**Crystals of space group P-42m compared by Poisson's ratio and lattice parameter a**

The table below lists the Poisson's ratio and lattice parameter a of 11 crystals of space group P-42m, all calculated with SevenNet-0 in SevenNet 0.13.0.

```
crystal	Poisson's ratio	a (Å)
Ga4SbAsP2	0.3156	5.6841
ScAl2InN4	0.3156	4.6541
Al4SbAsP2	0.3168	5.6926
Si5GeSn2	0.3200	5.7056
MgZn6CdS8	0.3210	5.5433
YAl2InN4	0.3273	4.7465
In4SbAsP2	0.3381	6.1556
Si5Sn2C	0.3504	5.2371
CaZn6CdS8	0.3504	5.6218
Si5Sn2Pb	0.3656	6.0324
ZrHf2NbO8	0.3932	5.0893
```

Across the table, the lattice parameter a does not follow the Poisson's ratio in any clear way. If we separate out the 3 crystals that contain aluminium, their mean Poisson's ratio comes to 0.3199, compared with 0.3443 for the rest.